This memo covers 9 single layers. Their band gap and ionisation energy were calculated with VASP using r2SCAN, and the results are tabulated below.

| crystal | band gap (eV) | ionisation energy (eV) |
|---|---|---|
| Mg2BrCl3 | 4.395 | 6.993 |
| CdPb2Br6 | 3.483 | 7.208 |
| Al6TeSe5 | 2.341 | 5.476 |
| GeAsSe | 2.221 | 5.930 |
| BiSbBr2O2 | 2.099 | 6.976 |
| NbReSe4 | 1.194 | 5.516 |
| HfBr2 | 1.044 | 4.446 |
| Ge3BiSb5Te12 | 0.909 | 5.073 |
| Hf3Te2Se3S | 0.396 | 5.136 |

CdPb2Br6 shows the highest ionisation energy in the table, at 7.208 eV, whilst HfBr2 shows the lowest, at 4.446 eV. The data suggest that the band gap is generally larger for crystals with a higher ionisation energy.

BiSbBr2O2 and Al6TeSe5 are an exception: the ionisation energy of BiSbBr2O2 is higher (6.976 eV against 5.476 eV), but its band gap of 2.099 eV is smaller than that of Al6TeSe5 (2.341 eV). Mg2BrCl3 and BiSbBr2O2 have nearly the same ionisation energy (6.993 eV and 6.976 eV) but clearly different band gaps (4.395 eV and 2.099 eV). The 4 crystals that contain bromine have a mean ionisation energy of 6.406 eV, against 5.426 eV for the remainder.